For this screening we calculated the net spin moment per atom, density and volume per atom of 14 crystals of three elements using PBEsol as implemented in SIESTA, and the results are collected in the table. The mean atomic mass in the table is not a calculated result but follows directly from each formula.

| crystal | structure | net moment per atom (μB) | density (g/cm³) | mean atomic mass (u) | volume per atom (Å³) |
|---|---|---|---|---|---|
| VNi2Sn | Heusler | 0.203 | 8.9 | 71.8 | 13.423 |
| Fe2CoNi | I4/mmm | 1.800 | 8.8 | 57.3 | 10.836 |
| Mn3PdN | Pm-3m | 1.800 | 8.2 | 57.0 | 11.600 |
| VWO5 | Pmn2_1 | 0.115 | 6.0 | 45.0 | 12.531 |
| SrMnO3 | cubic perovskite | 0.600 | 5.8 | 38.1 | 10.930 |
| Cr2SbCl | R-3m | 2.000 | 5.3 | 65.3 | 20.378 |
| NbVO4 | Pc | 0.333 | 5.3 | 34.6 | 10.849 |
| FeSbO4 | I-4m2 | 0.000 | 5.2 | 40.3 | 12.781 |
| MnAs2O6 | P-31m | 0.556 | 5.2 | 33.4 | 10.613 |
| CsCrS2 | R-3m | 0.750 | 4.7 | 62.3 | 21.892 |
| MgMnO2 | R-3m | 1.248 | 4.5 | 27.8 | 10.190 |
| VOF | R-3 | 0.667 | 4.5 | 28.6 | 10.614 |
| HfVF6 | Fm-3m | 0.375 | 4.4 | 42.9 | 16.352 |
| VBO3 | R-3c | 0.400 | 4.2 | 21.9 | 8.758 |

The largest net spin moment per atom belongs to Cr2SbCl and the smallest net spin moment per atom to FeSbO4, with 2.000 μB and 0.000 μB respectively. In this table, the mean atomic mass and the net spin moment per atom show no clear relation to each other. Of all the crystals, 6 contain vanadium. Their mean net spin moment per atom is 0.349 μB, against 1.094 μB for the remaining ones.